# Computed values for point defects in crystals that contain molybdenum: outward shift of the neighbours, maximum shift of a host atom and defect formation energy

Below are the outward shift of the neighbours, maximum shift of a host atom and defect formation energy of 14 point defects in crystals that contain molybdenum. None of these numbers comes from experiment. They were all calculated in VASP at the PBE+D3(BJ) level.

| crystal | crystal structure | defect | mean outward shift of neighbours (Å) | max. shift of a host atom (Å) | defect formation energy (eV) |
|---|---|---|---|---|---|
| TiMoSe2S2 | P-6m2 | Se vacancy, cell of 23 atoms | −0.043 | 0.088 | 3.1 |
| WMoTeSe3 | P3m1 | Mo vacancy (next to 6 Se), cell of 35 atoms | 0.001 | 0.048 | 5.4 |
| WMoTeS3 | P3m1 | W-on-Mo antisite (site 2 of 2), cell of 48 atoms | −0.001 | 0.006 | 0.2 |
| Mo2Se3S | P3m1 | Mo vacancy (next to 6 Se), cell of 23 atoms | −0.081 | 0.090 | 5.2 |
| ZrMoS4 | Pmma | S-on-Mo antisite, cell of 24 atoms | 0.112 | 0.304 | 3.6 |
| WMo3Se2S6 | Cm | S vacancy (site 3 of 6), cell of 23 atoms | −0.025 | 0.035 | 3.3 |
| WMo3Se8 | Pmm2 | Se-on-Mo antisite (site 2 of 3), cell of 24 atoms | 0.094 | 0.164 | 5.1 |
| W3MoS8 | Pmm2 | S vacancy (site 1 of 4), cell of 23 atoms | −0.043 | 0.051 | 3.5 |
| W3MoSe8 | P-6m2 | Se vacancy (site 3 of 4), cell of 35 atoms | −0.079 | 0.089 | 3.2 |
| TiPtMo2S8 | P3m1 | S-on-Mo antisite (site 1 of 2), cell of 36 atoms | 0.087 | 0.286 | 5.8 |
| NbMo3SeS7 | P3m1 | S-on-Mo antisite (site 1 of 3), cell of 36 atoms | 0.081 | 0.168 | 6.0 |
| TaW2MoS8 | P3m1 | S-on-W antisite (site 2 of 2), cell of 36 atoms | 0.054 | 0.103 | 5.4 |
| WMoSeS3 | P3m1 | S-on-Mo antisite, cell of 24 atoms | 0.094 | 0.131 | 5.7 |
| NbMoSe2S2 | P3m1 | Nb-on-Mo antisite, cell of 24 atoms | 0.029 | 0.038 | −0.6 |

There is a trend here. As the defect formation energy goes up, the maximum shift of a host atom tends to go up too. Expect some exceptions. Not every pair follows the trend. For the S-on-Mo antisite in WMoSeS3 the defect formation energy is 5.7 eV and the maximum shift of a host atom is 0.131 Å. For the S-on-Mo antisite in ZrMoS4 they are 3.6 eV and 0.304 Å. So the S-on-Mo antisite in WMoSeS3 has the higher defect formation energy, but its maximum shift of a host atom is smaller. Start with the extremes. The S-on-Mo antisite in NbMo3SeS7 has the highest defect formation energy in the table, at 6.0 eV. The Nb-on-Mo antisite in NbMoSe2S2 has the lowest, at −0.6 eV. The defects are neutral. Their energies are for atoms exchanged with the pure elements.